**Band gaps of crystals of three elements**

Values for band gaps of 6 crystals of three elements come from r2SCAN calculations run in GPAW 26.7.0. Geometries come from an earlier relaxation with PBEsol. Mean atomic masses are from the formulas, not from the runs.

```json
[
  {"crystal": "Pt4As7N", "structure": "R3", "mean atomic mass (u)": 109.9, "band gap (eV)": 0.000},
  {"crystal": "Co3PtSi8", "structure": "Pmmm", "mean atomic mass (u)": 49.7, "band gap (eV)": 0.000},
  {"crystal": "TaNiSi", "structure": "half-Heusler", "mean atomic mass (u)": 89.2, "band gap (eV)": 0.000},
  {"crystal": "Ca2ZnP2", "structure": "I4/mmm", "mean atomic mass (u)": 41.5, "band gap (eV)": 0.508},
  {"crystal": "NaSnN", "structure": "P6_3mc", "mean atomic mass (u)": 51.9, "band gap (eV)": 1.520},
  {"crystal": "MgSiN2", "structure": "I-42d", "mean atomic mass (u)": 20.1, "band gap (eV)": 4.066}
]
```

Where the band gap is larger, the mean atomic mass is mostly lower. NaSnN and Co3PtSi8 go against this: NaSnN has the larger band gap (1.520 eV vs 0.000 eV), yet its mean atomic mass is higher (51.9 u vs 49.7 u).